The table below lists 13 crystals that contain carbon with their mean nearest-neighbour distance and maximum zone-centre phonon frequency without LO shift. All of these values come from AM05 calculations run in SIESTA.

```
crystal,mean nearest-neighbour distance (Å),"max. phonon at Γ, no LO shift (cm⁻¹)"
Ga2CS (R3m),2.071,626.2
K6SeC (R-3m),3.047,287.5
WC (WC type),2.192,630.7
WSiC2 (P6_3mc),1.932,795.9
Li2CS3 (P6_3/mcm),2.035,901.5
TiSiC2 (P6_3mc),1.936,802.4
V2C (CdI2 type),2.008,707.5
Li2CO3 (P6_3/mcm),1.584,1426.0
Ta2C (CdI2 type),2.175,672.6
SiC (R-3m),1.759,939.7
Li2Se3C (P6_3/mcm),2.180,747.2
Li6SeC (R-3m),2.226,563.8
Nb2C (CdI2 type),2.181,646.0
```

The mean nearest-neighbour distance is largest for K6SeC (3.047 Å) and smallest for Li2CO3 (1.584 Å). Roughly speaking, the crystals with the larger mean nearest-neighbour distance are the ones with the lower maximum zone-centre phonon frequency without LO shift, though there are exceptions.

Not every pair fits. For Li2CS3 the mean nearest-neighbour distance is 2.035 Å and for WSiC2 it is 1.932 Å, so Li2CS3 is ahead there. Its maximum zone-centre phonon frequency without LO shift, however, is higher: 901.5 cm⁻¹ for Li2CS3, 795.9 cm⁻¹ for WSiC2. If you replace one element by the one below it in the same group, you might expect a steady trend in mean nearest-neighbour distance, but V2C 2.008 Å, Nb2C 2.181 Å, Ta2C 2.175 Å shows none.